Point defects in crystals that contain titanium: change in volume per atom and distance to the site's neighbours

The table lists change in volume per atom and distance to the site's neighbours for 14 point defects in crystals that contain titanium. All values were calculated at the r2SCAN level with VASP 6.6.1.

| crystal | crystal structure | defect | change in volume (%) | mean distance to neighbours (Å) |
|---|---|---|---|---|
| ZrHfTi2Si8 | Cm | Ta-doped, cell of 24 atoms | 0.408 | 2.6998 |
| Ti4Si3Ge | Fmmm | Ni-doped, cell of 32 atoms | −1.575 | 2.6980 |
| Ti8CN7 | Cmmm | 7.14% P | 3.793 | 2.3034 |
| Ti3Mo5N8 | Pmm2 | 12.5% H | −0.021 | 2.2057 |
| TiAl3 | I4/mmm | 8.33% In | 3.047 | 2.9038 |
| Ti3Au | Pm-3n | 25% Ni | −2.288 | 2.7792 |
| TiSi2 | Fddd | 8.33% V | −0.999 | 2.6353 |
| TiRu | CsCl type | 25% W | 0.737 | 2.6651 |
| TiInNi2 | Heusler | 25% Hf | 2.021 | 2.6975 |
| Ti3Ir | Pm-3n | 12.5% Cd | 1.540 | 2.8956 |
| TiNb3C2N2 | P3m1 | 5.56% Hf | 0.419 | 2.2853 |
| HfTiSi2Ge2 | F222 | 25% Sc | 0.332 | 2.8016 |
| ZrTiPd2Si4 | Pm | 6.25% Ge | 0.761 | 2.7205 |
| Ti3CrN4 | Pm-3m | 6.25% Cl | 4.552 | 2.3755 |

The distance to the site's neighbours ranges from 2.2057 Å for Ti3Mo5N8 with 12.5% H to 2.9038 Å for TiAl3 with 8.33% In. In these crystals, distance to the site's neighbours and change in volume per atom do not appear to be related in any clear way. Averaged over the 4 crystals that contain nitrogen, the distance to the site's neighbours is 2.2925 Å. For the rest it is 2.7496 Å. Compare Ti8CN7 with 7.14% P and TiNb3C2N2 with 5.56% Hf. The distance to the site's neighbours is almost equal (2.3034 Å and 2.2853 Å). The change in volume per atom is clearly different (3.793 % and 0.419 %).